For 10 crystals that contain selenium, the band gaps were calculated at the WC level using GPAW. The results are collected in the following table. The geometries used here come from an earlier relaxation with PBE. The mean atomic mass column is derived from the formula of each crystal, not calculated.

| crystal | structure | band gap (eV) | mean atomic mass (u) |
|---|---|---|---|
| Mg4Te3Se | P3m1 | 1.862 | 69.9 |
| ZnCd2Se2S | Imm2 | 0.561 | 80.0 |
| Ga2In2Te3Se | Fmm2 | 0.000 | 103.9 |
| K2Na3Ag3Se4 | Cm | 0.883 | 65.6 |
| InSe | Pnnm | 0.804 | 96.9 |
| HgSe | wurtzite | 0.000 | 139.8 |
| Cd4Te2SeS | P3m1 | 0.000 | 102.0 |
| Cd4Te3Se | P3m1 | 0.199 | 113.9 |
| TiSnSe4 | I-4 | 0.455 | 80.4 |
| GaTlTeSe | Fmmm | 0.357 | 120.2 |

Crystals with a higher mean atomic mass tend to have a smaller band gap. An exception: GaTlTeSe has a higher mean atomic mass than Cd4Te2SeS (120.2 u and 102.0 u), but the band gap of GaTlTeSe, 0.357 eV, is larger than that of Cd4Te2SeS, 0.000 eV.